The table below lists the mean nearest-neighbour distance and band gap of 10 crystals of three elements, calculated with GAM in VASP 6.6.1.

| crystal | structure | mean nearest-neighbour distance (Å) | band gap (eV) |
|---|---|---|---|
| SrRu2O6 | P-31m | 2.023 | 0.0 |
| HfSiO4 | I4_1/amd | 1.710 | 5.3 |
| IrGeP | Pmn2_1 | 2.341 | 0.0 |
| Al2CoNi | Heusler | 2.489 | 0.0 |
| TiPtGe | half-Heusler | 2.602 | 0.6 |
| Al6C3N2 | R-3m | 1.903 | 0.0 |
| Sr2PdO3 | Immm | 2.212 | 0.1 |
| Ga2PN | P4/mmm | 2.395 | 0.0 |
| SrMnSn | P4/nmm | 3.093 | 0.0 |
| CaHF | P4/nmm | 2.384 | 2.8 |

The values in the table reveal no clear connection between band gap and mean nearest-neighbour distance. The mean nearest-neighbour distance ranges from 1.710 Å for HfSiO4 to 3.093 Å for SrMnSn.